Below are 12 crystals of space group R-3m with their elastic constant C33 and lattice parameter a, as calculated using CP2K 2026.2 with optB88-vdW.

| crystal | C33 (GPa) | a (Å) |
|---|---|---|
| SiC | 481.4 | 3.10 |
| ScAgO2 | 332.8 | 3.22 |
| ZrGeN2 | 308.2 | 3.30 |
| LaAgO2 | 185.7 | 3.84 |
| SiGe | 159.8 | 3.97 |
| LiAlS2 | 107.4 | 3.51 |
| LaTlSe2 | 56.7 | 4.42 |
| CsLaTe2 | 47.0 | 4.76 |
| LaTlTe2 | 45.4 | 4.67 |
| Sc2Te2Se | 43.1 | 4.01 |
| KLaTe2 | 37.7 | 4.70 |
| As2Te2Se | 35.5 | 4.05 |

The highest elastic constant C33 in the table belongs to SiC (481.4 GPa), the lowest to As2Te2Se (35.5 GPa). By and large, lattice parameter a decreases as elastic constant C33 increases across these crystals. One exception: CsLaTe2 has the higher elastic constant C33 (47.0 GPa against 35.5 GPa for As2Te2Se), yet its lattice parameter a (4.76 Å) is larger than that of As2Te2Se (4.05 Å). Likewise, LaTlSe2 shows a higher elastic constant C33 than Sc2Te2Se (56.7 GPa vs. 43.1 GPa), while its lattice parameter a is larger (4.42 Å vs. 4.01 Å). Averaged over the 5 crystals that contain tellurium, the elastic constant C33 is 41.7 GPa, against 233.1 GPa for the rest.